### Overview of degree of spin polarisation near the Fermi level, density of states near the Fermi level and maximum atomic spin moment in crystals that contain manganese

This table collects 6 crystals that contain manganese. Their degree of spin polarisation near the Fermi level, density of states near the Fermi level and maximum atomic spin moment were calculated with VASP at the BEEF-vdW level. Structure relaxation was done in an earlier step, using PBEsol. The mean atomic mass is not a calculated result. It follows directly from the formula.

```
crystal	structure	mean atomic mass (u)	degree of spin polarisation (%)	DOS within 0.2 eV of the Fermi level (states/eV per atom)	max. spin moment of an atom (μB)
MnAu5	Cmmm	173.3	25	0.4	4.049
MnAlCo2	Heusler	49.9	79	0.5	2.643
MnAlPt	P6_3/mmc	92.3	36	0.6	3.275
MnRu3Ge4	R3	81.1	4	0.7	2.576
MnNi5	Cmmm	58.1	31	1.0	3.196
Mn8Cr	I4/mmm	54.6	38	1.7	1.153
```

Crystals with a higher degree of spin polarisation near the Fermi level tend to have a lower mean atomic mass, though not in every case. One exception is MnAu5. Its degree of spin polarisation near the Fermi level is higher than that of MnRu3Ge4 (25 % against 4 %), yet its mean atomic mass is higher (173.3 u against 81.1 u). If you sort by degree of spin polarisation near the Fermi level, MnAlCo2 comes out on top with 79 %, while MnRu3Ge4 sits at the bottom with 4 %.